Using VASP with r2SCAN, the effective hole mass, c-axis phonon-limited hole mobility at 300 K, formation energy and density were calculated for 9 crystals of three elements. The table below shows what came out. For the mobility, the bands were fitted to HSE06 in VASP, and the electron–phonon couplings come from a GGA in Quantum ESPRESSO.

| crystal | hole mass (mₑ) | c-axis phonon-limited hole mobility at 300 K (cm²/(V s)) | formation energy (eV/atom) | density (g/cm³) |
|---|---|---|---|---|
| B2SeC (I-42d) | 0.33 | 929.84 | 0.0215 | 4.7 |
| Si2BP (I-42d) | 0.28 | 724.63 | −0.2051 | 2.7 |
| In2BP3 (I-4m2) | 0.19 | 274.27 | −0.0448 | 4.5 |
| BaMg2Sb2 (P-3m1) | 0.27 | 107.03 | −0.9463 | 4.4 |
| InBN2 (P-4m2) | 0.34 | 76.34 | −0.0969 | 6.4 |
| SrZn2N2 (P-3m1) | 0.28 | 36.61 | −0.4578 | 6.1 |
| ScAuO2 (R-3m) | 0.41 | 35.62 | −2.4604 | 8.2 |
| PbTiO3 (P4mm) | 0.52 | 30.88 | −2.5848 | 7.8 |
| Ba2AuN (R3m) | 1.20 | 11.70 | −0.7097 | 7.2 |

Comparing any two crystals in the table, the one with the higher density will usually have the lower c-axis phonon-limited hole mobility at 300 K. This is a general pattern rather than a rule without exceptions. One exception is given by B2SeC and BaMg2Sb2, with values of density of 4.7 g/cm³ and 4.4 g/cm³ and values of c-axis phonon-limited hole mobility at 300 K of 929.84 cm²/(V s) and 107.03 cm²/(V s). Here the crystal with the higher density, B2SeC, has the higher c-axis phonon-limited hole mobility at 300 K. The crystal with the highest c-axis phonon-limited hole mobility at 300 K is B2SeC (929.84 cm²/(V s)), and the one with the lowest c-axis phonon-limited hole mobility at 300 K is Ba2AuN (11.70 cm²/(V s)). It helps to compare groups. Among the 4 crystals that contain boron, the c-axis phonon-limited hole mobility at 300 K averages 501.27 cm²/(V s), whereas the remaining crystals average 44.37 cm²/(V s).